For 9 gallium-doped crystals I calculated the substitution energy, change in volume per atom, distance to the site's neighbours and density of states near the Fermi level with PBE, running the calculations in the unnamed code. The table lists the results.

| crystal | crystal structure | defect | substitution energy (eV) | change in volume (%) | mean distance to neighbours (Å) | DOS within 0.4 eV of the Fermi level (states/eV per atom) |
|---|---|---|---|---|---|---|
| Pt2SiGe | Pmc2_1 | Ga-doped, cell of 32 atoms | −0.38 | 0.1 | 2.74 | 0.259 |
| In3Ni2 | P-3m1 | Ga-doped, cell of 30 atoms | −0.35 | −1.3 | 2.53 | 0.356 |
| WSiGe | Cm | Ga-doped, cell of 45 atoms | −0.29 | −0.1 | 2.70 | 0.219 |
| MnZn | CsCl type | Ga-doped, cell of 32 atoms | −0.15 | 0.2 | 2.62 | 0.648 |
| Zn2Al5 | C2/m | Ga-doped, +1.5% biaxial strain in the (001) plane, cell of 35 atoms | −0.02 | 0.2 | 2.88 | 0.371 |
| NiSi | Pnma | Ga-doped, cell of 32 atoms | 0.24 | 0.8 | 2.50 | 0.289 |
| Ni3Pd2Pt3Si4 | Pm | Ga-doped, cell of 24 atoms | 0.43 | 0.8 | 2.51 | 0.249 |
| CoSi2 | fluorite | Ga-doped, cell of 24 atoms | 0.73 | 1.2 | 2.39 | 0.406 |
| Mo3B2 | P4/mbm | Ga-doped, cell of 30 atoms | 2.13 | 2.9 | 2.15 | 0.553 |

As a rule, the distance to the site's neighbours is smaller where the substitution energy is higher, though not in every case. This does not hold for Ga-doped Zn2Al5 and Ga-doped In3Ni2: Ga-doped Zn2Al5 has the higher substitution energy of the two, −0.02 eV against −0.35 eV, and still the larger distance to the site's neighbours, 2.88 Å against 2.53 Å. I treat every defect as neutral, and the energies are given for exchange of atoms with the pure elements.